### Computed formation energy and band gap, crystals that contain sodium

The formation energy and band gap shown here were calculated for 11 crystals that contain sodium with VASP at the r2SCAN level. The mean atomic masses were not computed but derived from the formulas.

```json
[
  {"crystal": "Na2NCl", "structure": "P-6m2", "formation energy (eV/atom)": -1.01, "band gap (eV)": 0.000, "mean atomic mass (u)": 24},
  {"crystal": "Na2NiF6", "structure": "Fm-3m", "formation energy (eV/atom)": -2.35, "band gap (eV)": 2.206, "mean atomic mass (u)": 24},
  {"crystal": "KNaNiF6", "structure": "F-43m", "formation energy (eV/atom)": -2.40, "band gap (eV)": 2.313, "mean atomic mass (u)": 26},
  {"crystal": "NaNbO3", "structure": "R3c", "formation energy (eV/atom)": -2.80, "band gap (eV)": 3.316, "mean atomic mass (u)": 33},
  {"crystal": "NaBe2Ge2", "structure": "P4/nmm", "formation energy (eV/atom)": 0.03, "band gap (eV)": 0.000, "mean atomic mass (u)": 37},
  {"crystal": "Ba2NaLiPd2H6", "structure": "P-3m1", "formation energy (eV/atom)": -0.51, "band gap (eV)": 1.622, "mean atomic mass (u)": 44},
  {"crystal": "Na2SnAs2", "structure": "Ibam", "formation energy (eV/atom)": -0.43, "band gap (eV)": 1.008, "mean atomic mass (u)": 63},
  {"crystal": "Na3Bi", "structure": "Fm-3m", "formation energy (eV/atom)": -0.50, "band gap (eV)": 0.265, "mean atomic mass (u)": 69},
  {"crystal": "NaGeI3", "structure": "cubic perovskite", "formation energy (eV/atom)": -0.75, "band gap (eV)": 0.372, "mean atomic mass (u)": 95},
  {"crystal": "NaAg4Sb2", "structure": "R-3m", "formation energy (eV/atom)": -0.12, "band gap (eV)": 0.000, "mean atomic mass (u)": 100},
  {"crystal": "NaBiTeSe", "structure": "P3m1", "formation energy (eV/atom)": -0.55, "band gap (eV)": 1.376, "mean atomic mass (u)": 110}
]
```

- The highest formation energy belongs to NaBe2Ge2 with 0.03 eV/atom, the lowest formation energy to NaNbO3 with -2.80 eV/atom.
- A higher formation energy tends to come with a smaller band gap.
- Na2SnAs2 and Na2NCl go against this. Na2SnAs2 has the higher formation energy (-0.43 eV/atom against -1.01 eV/atom), yet its band gap, 1.008 eV, is larger than that of Na2NCl, 0.000 eV.
- Ba2NaLiPd2H6 and NaGeI3 also run against the trend. The formation energy of Ba2NaLiPd2H6 is higher (-0.51 eV/atom against -0.75 eV/atom), but the band gap of Ba2NaLiPd2H6, 1.622 eV, is larger than the 0.372 eV found for NaGeI3.